We look at 11 point defects in crystals that contain lithium. The table gives their maximum atomic spin moment and maximum gap near the Fermi level. The values were calculated in VASP with SCAN. Before these calculations, the structures had been relaxed with PBE.

| crystal | crystal structure | defect | max. spin moment of an atom (μB) | max. gap near the Fermi level (eV) |
|---|---|---|---|---|
| Li2S | Immm | Bi-doped, +3.6% biaxial strain in the (110) plane, cell of 24 atoms | 0.53 | 1.43 |
| LiYNCl | R3m | H interstitial, cell of 29 atoms | 0.17 | 3.17 |
| Li2TaSbO6 | R-3 | Ta vacancy, cell of 39 atoms | 0.57 | 2.46 |
| Li2CdGeO4 | C222_1 | Cd vacancy, cell of 31 atoms | 0.50 | 2.31 |
| LiYO2 | P2_1/c | Li-on-Y antisite, cell of 32 atoms | 0.38 | 4.47 |
| NaLiBrCl | R3m | Br vacancy, cell of 27 atoms | 0.02 | 3.87 |
| LiMnF3 | P6_322 | Cu interstitial, cell of 31 atoms | 4.64 | 1.41 |
| LiIO3 | P6_3 | Li-on-I antisite, cell of 30 atoms | 0.21 | 2.37 |
| Na2LiF3 | P-3m1 | Na vacancy, cell of 23 atoms | 0.12 | 7.46 |
| LiNbO3 | R3c | Li-on-Nb antisite, cell of 40 atoms | 0.82 | 2.00 |
| Li2ZrO3 | C2/c | Pb-doped, cell of 36 atoms | 0.33 | 2.94 |

There is a trend. A larger maximum gap near the Fermi level tends to go with a smaller maximum atomic spin moment. Not every pair follows the trend. Take the Ta vacancy in Li2TaSbO6 and the Cd vacancy in Li2CdGeO4, with a maximum gap near the Fermi level of 2.46 eV and 2.31 eV. The maximum atomic spin moment values are 0.57 μB and 0.50 μB. So the maximum atomic spin moment of the Ta vacancy in Li2TaSbO6 is larger, against the trend.